## A table of minimum direct gaps for crystals that contain oxygen

For 9 crystals that contain oxygen, the minimum direct gaps were calculated with PBEsol using CP2K, and the results are collected in the following table. All calculations start from structures relaxed earlier with r2SCAN. Derived from the formula alone, the mean atomic mass is not a calculated result.

| crystal | structure | minimum direct gap (eV) | mean atomic mass (u) |
|---|---|---|---|
| Cs2O | Pnnm | 1.13 | 93.94 |
| BaSrO2 | P-6m2 | 2.77 | 64.24 |
| WO3 | P2_1/c | 1.73 | 57.96 |
| In2O3 | Pbca | 0.96 | 55.53 |
| NbInO4 | P2/c | 3.29 | 45.29 |
| Y2O3 | Ia-3 | 4.06 | 45.16 |
| Ga2O3 | Pbcn | 2.47 | 37.49 |
| NaNbO3 | R3c | 2.82 | 32.78 |
| Y2Si2O7 | C2/m | 4.74 | 31.45 |

In most cases, a crystal with a larger minimum direct gap has a lower mean atomic mass. Against this trend, BaSrO2 has a larger minimum direct gap than In2O3 (2.77 eV and 0.96 eV), but a mean atomic mass that is higher, 64.24 u as opposed to 55.53 u. For BaSrO2, the minimum direct gap is 2.77 eV and the mean atomic mass is 64.24 u. For NaNbO3, the minimum direct gap is nearly the same at 2.82 eV, while the mean atomic mass is clearly different at 32.78 u. The minimum direct gap spans from 0.96 eV for In2O3 up to 4.74 eV for Y2Si2O7.